Table of computed mean nearest-neighbour distance, density and longitudinal speed of sound for crystals of space group I4/m

For 14 crystals of space group I4/m, the table reports the mean nearest-neighbour distance, density and longitudinal speed of sound. All entries come from EAM calculations that we run in LAMMPS 22 Jul 2025.

```
crystal    mean nearest-neighbour distance (Å)  density (g/cm³)  longitudinal speed of sound (km/s)
CoAu4                                     2.79             17.8                                 3.6
Ta8Ni3Pt                                  2.56             15.7                                 3.9
AgW4                                      2.76             17.0                                 4.9
NiAg4                                     2.81             10.1                                 4.0
CoCu4                                     2.54              8.9                                 4.8
Fe4Ni                                     2.47              8.0                                 6.3
Ag4Mo                                     2.88             10.2                                 3.8
Co2NiPt12                                 2.68             19.7                                 4.4
CoNi2Pt12                                 2.68             19.7                                 4.4
Pd4W                                      2.78             13.0                                 4.0
Ni2CuPt12                                 2.68             19.8                                 4.3
Pt4W                                      2.79             20.4                                 3.6
TaPt4                                     2.78             20.4                                 3.4
AlPt4                                     2.77             17.9                                 4.3
```

The longitudinal speed of sound and the mean nearest-neighbour distance run in opposite directions: where the longitudinal speed of sound is higher, the mean nearest-neighbour distance is usually smaller. The trend does not hold for AgW4 and Ta8Ni3Pt. Although the longitudinal speed of sound of AgW4 is higher (4.9 km/s against 3.9 km/s), its mean nearest-neighbour distance is larger (2.76 Å against 2.56 Å).

The trend also fails for NiAg4 relative to TaPt4. For NiAg4 we obtain a longitudinal speed of sound of 4.0 km/s and a mean nearest-neighbour distance of 2.81 Å, and for TaPt4 the values are 3.4 km/s and 2.78 Å. Thus NiAg4 has the higher longitudinal speed of sound but the larger mean nearest-neighbour distance. With 6.3 km/s, Fe4Ni reaches the highest longitudinal speed of sound of the set. TaPt4 marks the other end with 3.4 km/s.